### Crystals that contain zinc: volume per atom and density

For 7 crystals that contain zinc, we calculated volume per atom and density with PBE, using the unnamed plane-wave code. The results are given in the following table. Unlike the other columns, the mean atomic mass is taken from the formula and not from the calculations.

| crystal | mean atomic mass (u) | volume per atom (Å³) | density (g/cm³) |
|---|---|---|---|
| CsZn3 (I4/mmm) | 82 | 32.13 | 4.251 |
| ZnS3 (P6/mmm) | 40 | 19.37 | 3.463 |
| ZnBe2Te2O (P6/mmm) | 59 | 33.27 | 2.949 |
| Zn3BH9 (P-3m1) | 17 | 7.76 | 3.554 |
| MgZn4O (P6/mmm) | 50 | 15.38 | 5.431 |
| Zr2Zn2N3 (P4mm) | 51 | 16.41 | 5.134 |
| Mg5ZnS6 (P-3m1) | 32 | 17.68 | 2.968 |

There is a general tendency for the volume per atom to be larger in crystals whose mean atomic mass is higher. An exception is found in MgZn4O and Mg5ZnS6. The mean atomic mass is 50 u for MgZn4O and 32 u for Mg5ZnS6, so MgZn4O has the higher mean atomic mass, while its volume per atom, 15.38 Å³, is smaller than that of Mg5ZnS6, 17.68 Å³.

The comparison of Zr2Zn2N3 with ZnS3 also runs against the tendency. Although the mean atomic mass of Zr2Zn2N3 is higher (51 u against 40 u), its volume per atom of 16.41 Å³ is smaller than the 19.37 Å³ found for ZnS3. Of all entries, Zn3BH9 shows the smallest volume per atom, 7.76 Å³, and ZnBe2Te2O the largest, 33.27 Å³.

Volumes from PBE tend to be slightly larger than measured, so the densities come out slightly too low.